Below, band gap, mean nearest-neighbour distance and density for 10 crystals that contain magnesium. All of it was calculated in SIESTA at the PBE level.

```
crystal	structure	band gap (eV)	mean nearest-neighbour distance (Å)	density (g/cm³)
MgTi2O4	spinel	0.00	2.006	3.9
Mg2SbBr	R-3m	0.00	2.938	3.8
CaLaMg4	F-43m	0.00	3.267	2.7
Mg3SbP	Cmme	0.00	2.659	3.0
MgRuP2	R3m	0.00	2.331	3.7
SrMg2	P6_3/mmc	0.00	3.351	2.4
MgZnGaCuS4	I-4	1.43	2.360	3.5
LaMg2TaO6	C2/m	3.05	2.032	5.6
LuYMgO4	I4mm	3.19	2.032	6.9
MgH2	Imma	3.44	1.857	0.9
```

The largest mean nearest-neighbour distance belongs to SrMg2, at 3.351 Å, and the smallest mean nearest-neighbour distance to MgH2, at 1.857 Å. A larger mean nearest-neighbour distance usually comes with a smaller band gap here, with some exceptions. Take MgZnGaCuS4 and MgTi2O4: the mean nearest-neighbour distance is larger for MgZnGaCuS4 (2.360 Å against 2.006 Å), but the band gap is larger (1.43 eV against 0.00 eV). Compare MgTi2O4 and LaMg2TaO6: the mean nearest-neighbour distance is almost equal (2.006 Å against 2.032 Å), the band gap is not (0.00 eV against 3.05 eV).